### Screening of cadmium-doped crystals: substitution energy and distance to the site's neighbours

The table below lists the substitution energy and distance to the site's neighbours of 13 cadmium-doped crystals, calculated with PET-OMAD-S in UPET 0.3.1.

| crystal | crystal structure | defect | substitution energy (eV) | mean distance to neighbours (Å) |
|---|---|---|---|---|
| AlPt | P2_13 | Cd-doped, cell of 32 atoms | 1.8 | 2.728 |
| Mo | bcc | Cd-doped, cell of 32 atoms | 1.5 | 2.783 |
| CaRh2 | cubic Laves | Cd-doped, cell of 24 atoms | 1.2 | 3.072 |
| In5BN6 | P31m | Cd-doped, cell of 36 atoms | 1.2 | 2.309 |
| TiNbAlC | P-6m2 | Cd-doped, cell of 32 atoms | 1.1 | 2.987 |
| GaIn4As5 | R3m | Cd-doped, cell of 30 atoms | 0.7 | 2.605 |
| Al3Cu | P4/mmm | Cd-doped, cell of 32 atoms | 0.5 | 2.892 |
| In2SbP | R3m | Cd-doped, cell of 28 atoms | 0.5 | 2.677 |
| InAlSb2 | R3m | Cd-doped, cell of 28 atoms | 0.4 | 2.792 |
| La2Zn2SbAsO2 | P4mm | Cd-doped, cell of 32 atoms | 0.2 | 2.872 |
| LuInAu2 | Heusler | Cd-doped, cell of 32 atoms | 0.2 | 2.944 |
| CuAu | P4/mmm | Cd-doped, cell of 32 atoms | 0.1 | 2.747 |
| Ta2Ag2Te3S3 | Amm2 | Cd-doped, cell of 30 atoms | -0.2 | 2.622 |

The data do not indicate a systematic dependence of the substitution energy on the distance to the site's neighbours. With a substitution energy of 1.8 eV, Cd-doped AlPt stands at the top of the set. Cd-doped Ta2Ag2Te3S3 stands at the bottom, with -0.2 eV. Defect energies are given for neutral defects, taking the pure elements as the source and sink of exchanged atoms.